Calculated maximum atomic spin moment and maximum gap near the Fermi level for point defects in crystals that contain caesium

Calculated with r2SCAN in the unnamed code, the maximum atomic spin moment and maximum gap near the Fermi level of 7 point defects in crystals that contain caesium are collected in the table below. All calculations use structures previously relaxed with PBE.

```
crystal      crystal structure                                                                                                     defect  max. spin moment of an atom (μB)  max. gap near the Fermi level (eV)
Cs3La3Si2I4                 Cc                                                                                 Ca-doped, cell of 24 atoms                              0.18                                 0.6
Cs2O                      R-3m                                                                               Cs vacancy, cell of 35 atoms                              0.21                                 0.8
CsKPdBr4                  Pmmm                                                                               Br vacancy, cell of 27 atoms                              0.61                                 1.7
Cs2Rb2BrCl3               Pmm2  Cl vacancy (next to 2 Br, 4 Cl, 4 Cs and 4 Rb), +0.8% biaxial strain in the (100) plane, cell of 31 atoms                              0.02                                 4.2
Cs3TeF                   Pm-3m                                                                                 As-doped, cell of 35 atoms                              0.75                                 1.4
CsCu2I3                   Cmcm                                                                  I vacancy (4-fold site), cell of 23 atoms                              0.06                                 1.9
CsCaCl3                   Cmmm                                        Lu-doped, −1.5% biaxial strain in the (110) plane, cell of 30 atoms                              0.23                                 5.8
```

At 5.8 eV, the maximum gap near the Fermi level of Lu-doped CsCaCl3 is the largest in the set, and at 0.6 eV, that of Ca-doped Cs3La3Si2I4 is the smallest. The maximum gap near the Fermi level and the maximum atomic spin moment vary here without an evident connection.